**Calculated bulk modulus and mean nearest-neighbour distance for crystals that contain selenium**

Using Stillinger-Weber in LAMMPS, we computed the bulk modulus and mean nearest-neighbour distance of 13 crystals that contain selenium. The table summarizes these results.

\begin{tabular}{lrrr}
\hline
crystal & structure & bulk modulus (GPa) & mean nearest-neighbour distance (Å) \\
\hline
Zn5SeS4 & Cm & 82.08 & 2.3578 \\
Zn3Se2S & I-4m2 & 76.30 & 2.4096 \\
Zn3HgSeS3 & Pm & 75.41 & 2.3997 \\
Zn3TeSe2 & I-4m2 & 74.05 & 2.5007 \\
Zn3CdTeSe2S & Cmm2 & 73.20 & 2.4604 \\
Zn6TeSe5 & R3 & 70.10 & 2.4757 \\
Zn2Cd3TeSe4 & Cm & 57.93 & 2.5375 \\
ZnCd4Te2Se2S & Cm & 53.25 & 2.5724 \\
HgCdSe2 & P-4m2 & 52.57 & 2.6244 \\
ZnCd3Te2SeS & Pm & 52.05 & 2.5629 \\
Cd6Te2SeS3 & P3m1 & 51.27 & 2.5848 \\
Cd6Te4SeS & Cm & 46.48 & 2.6708 \\
CdHg2Te2Se & Imm2 & 45.42 & 2.7197 \\
\hline
\end{tabular}

A higher bulk modulus usually goes with a smaller mean nearest-neighbour distance in this set. An exception appears for Zn3Se2S and Zn3HgSeS3. Their bulk moduli are 76.30 GPa and 75.41 GPa, so the bulk modulus of Zn3Se2S is higher. Their mean nearest-neighbour distances are 2.4096 Å and 2.3997 Å, so the mean nearest-neighbour distance of Zn3Se2S is larger. The mean bulk modulus is 54.02 GPa over the 8 crystals that contain cadmium. It is 75.59 GPa over the remaining crystals. At 82.08 GPa, Zn5SeS4 shows the highest bulk modulus of the set. CdHg2Te2Se shows the lowest, with 45.42 GPa.